Using PBEsol in VASP 6.6.1, we calculated the transverse speed of sound and bulk modulus of 11 crystals of space group P3m1 that contain arsenic, and the results are listed below.

| crystal | transverse speed of sound (km/s) | bulk modulus (GPa) |
|---|---|---|
| B3SbAsP | 4.8 | 132.74 |
| AlGa2As2N | 2.8 | 88.60 |
| Al3AsP2 | 3.9 | 81.71 |
| Al4As3P | 3.4 | 75.66 |
| Ga3InAsP3 | 3.0 | 74.67 |
| Ga6As5P | 3.0 | 72.12 |
| Al3SbAs2 | 3.0 | 64.23 |
| AlIn5As3P3 | 2.5 | 63.67 |
| AlGaIn2As4 | 2.5 | 61.35 |
| GaIn5SbAs5 | 2.1 | 53.75 |
| AlIn2SbAs2 | 2.2 | 53.69 |

A higher transverse speed of sound mostly comes with a higher bulk modulus in this table, though not in every case. Counterexample: Al4As3P, transverse speed of sound 3.4 km/s, bulk modulus 75.66 GPa, against AlGa2As2N, transverse speed of sound 2.8 km/s, bulk modulus 88.60 GPa. The transverse speed of sound is higher for Al4As3P, the bulk modulus lower. The 5 crystals that contain indium have a mean bulk modulus of 61.43 GPa. The rest average 85.84 GPa. Of all entries, B3SbAsP has the highest bulk modulus at 132.74 GPa, and AlIn2SbAs2 has the lowest bulk modulus at 53.69 GPa.